The maximum zone-centre phonon frequency without LO shift, mean nearest-neighbour distance, density and formation energy below were calculated for 7 crystals of space group P3m1 that contain chlorine with PET-OMat-S+D3(BJ), using UPET.

| crystal | max. phonon at Γ, no LO shift (cm⁻¹) | mean nearest-neighbour distance (Å) | density (g/cm³) | formation energy (eV/atom) |
|---|---|---|---|---|
| Zn2BrCl3 | 267.71 | 2.50 | 3.944 | -1.2637 |
| Cu5AgCl6 | 283.59 | 2.29 | 4.485 | -0.5054 |
| ZrPCl | 352.56 | 2.57 | 3.838 | -1.2439 |
| Mg2BrCl3 | 379.69 | 2.54 | 2.825 | -2.0540 |
| ZnHgNCl | 558.27 | 2.14 | 6.234 | 0.0568 |
| ZnCdNCl | 591.38 | 2.12 | 4.726 | -0.1955 |
| ZnPbNCl | 700.96 | 2.13 | 5.955 | -0.2937 |

Mean nearest-neighbour distance ranges from 2.12 Å for ZnCdNCl to 2.57 Å for ZrPCl. The density is mostly lower where the mean nearest-neighbour distance is larger. Against this tendency, the mean nearest-neighbour distance of ZnHgNCl exceeds that of ZnCdNCl (2.14 Å against 2.12 Å), while its density is higher: 6.234 g/cm³ against 4.726 g/cm³.